### Table of work function and density of states near the Fermi level for a set of films with (100) faces

For 10 films with (100) faces, the work function and density of states near the Fermi level have been calculated with PW91, using PySCF. The results are collected in the table below. The geometries were not relaxed in the present calculations. They had been relaxed earlier with PBEsol.

```
crystal           crystal structure                    film  work function (eV)  DOS within 0.2 eV of the Fermi level (states/eV per atom)
SnP(100)                       I4mm                  11.5 Å                 4.8                                                       0.32
Ta2Pt6Si3Ge(100)                  –  7 Å, Ta at the surface                 4.8                                                       0.43
WMoSi4(100)                       –  8 Å, Si at the surface                 4.6                                                       0.52
Pt2SiGe(100)                      –  7 Å, Ge at the surface                 4.9                                                       0.26
Al2WMoSi2(100)                    –  8 Å, Al at the surface                 3.2                                                       0.75
Ta2Si(100)                   I4/mcm                   9.2 Å                 3.9                                                       0.86
AuRuGe2(100)                 Pmn2_1                   5.5 Å                 4.5                                                       0.55
WMoSi2As2(100)                    –  8 Å, As at the surface                 4.7                                                       0.70
WMoSi2Ge2(100)                    –  8 Å, Ge at the surface                 4.3                                                       0.57
WP2(100)                     Cmc2_1                   9.5 Å                 4.9                                                       0.58
```

On the whole, work function and density of states near the Fermi level move in opposite directions across the table, although individual crystals depart from this. One departure from the trend concerns WP2(100) and WMoSi4(100). With a work function of 4.9 eV, WP2(100) lies above WMoSi4(100) at 4.6 eV, but its density of states near the Fermi level, 0.58 states/eV per atom, is higher than that of WMoSi4(100), 0.52 states/eV per atom.